Values of density of states near the Fermi level, work function and surface energy were computed with PBE in GPAW for 13 films that contain aluminium. They are listed below.

```
crystal	crystal structure	film	DOS within 0.2 eV of the Fermi level (states/eV per atom)	work function (eV)	surface energy (J/m²)
Al2CoNi(100)	I4/mmm	6.1 Å	0.61	4.8	1.75
LiAl(110)	Fd-3m	11.2 Å	0.24	4.0	0.73
TiAl6W(010)	C2/m	9.5 Å	0.53	4.3	1.80
Al2PtIr(110)	P4/mmm	8.2 Å	0.51	5.0	1.81
AlCoAg(11-20)	P3m1	5.6 Å	0.84	4.2	1.15
AlCu(11-20)	WC type	9.8 Å	0.30	4.0	1.08
Al2NiAg(010)	C2/m	7.1 Å	0.67	4.4	1.26
Al2Ni(010)	P2_1/m	5.6 Å	0.59	4.2	1.12
Al2Co(10-10)	P-3m1	4.8 Å	0.83	4.1	1.21
LiAl3(311)	Cu3Au type	12.1 Å	0.36	4.0	0.95
Al3NiCu(11-20)	P3m1	6.2 Å	0.37	4.6	1.36
AlWCN(11-20)	P3m1	9.4 Å	0.29	4.1	1.66
Al3CoCuRu(010)	Amm2	4.1 Å	0.83	4.7	1.82
```

A higher surface energy usually goes together with a larger work function in this table. TiAl6W(010) has a higher surface energy than Al3NiCu(11-20) (1.80 J/m² against 1.36 J/m²), but its work function is smaller (4.3 eV against 4.6 eV). The same kind of exception occurs for Al2Co(10-10) and Al2Ni(010). Although Al2Co(10-10) has the higher surface energy of the two (1.21 J/m² against 1.12 J/m²), its work function is smaller: 4.1 eV against 4.2 eV.